A table of ionisation energy, electron affinity and minimum direct gap for films that contain arsenic

The table below lists the ionisation energy, electron affinity and minimum direct gap of 9 films that contain arsenic. All values were calculated with AM05 in SIESTA. All structures had been relaxed beforehand, using PBE.

| crystal | crystal structure | film | ionisation energy (eV) | electron affinity (eV) | minimum direct gap (eV) |
|---|---|---|---|---|---|
| AlGa2InAs4(11-20) | R3m | 6.2 Å | 5.0 | 4.6 | 0.65 |
| Ga2InSbAs2(11-20) | P3m1 | 6.4 Å | 4.8 | 4.3 | 0.67 |
| AlInAs2(11-20) | R3m | 4.2 Å | 5.3 | 3.5 | 1.90 |
| Al2BiAs(11-20) | P3m1 | 12.8 Å | 4.2 | 3.6 | 0.79 |
| In5AsN4(100) | Imm2 | 3.7 Å | 5.1 | 3.7 | 1.65 |
| Al3AsP2(11-20) | P3m1 | 3.9 Å | 5.7 | 3.5 | 2.26 |
| Ga3SbAs2(11-20) | P3m1 | 8.4 Å | 4.7 | 3.7 | 1.05 |
| AlGa4As5(010) | Cm | 4.1 Å | 5.2 | 3.4 | 1.89 |
| Ga3B2SbAs4(11-20) | R3m | 7.7 Å | 4.8 | 3.9 | 1.05 |

The table suggests an inverse connection between electron affinity and minimum direct gap. Crystals with a larger electron affinity usually show a smaller minimum direct gap. The trend does not hold for In5AsN4(100) and Al2BiAs(11-20). Although the electron affinity of In5AsN4(100) is larger (3.7 eV compared with 3.6 eV), its minimum direct gap of 1.65 eV is larger than the 0.79 eV of Al2BiAs(11-20). The minimum direct gap ranges from 0.65 eV for AlGa2InAs4(11-20) to 2.26 eV for Al3AsP2(11-20). The 3 crystals that contain antimony have a mean minimum direct gap of 0.92 eV, while the others have a mean of 1.52 eV.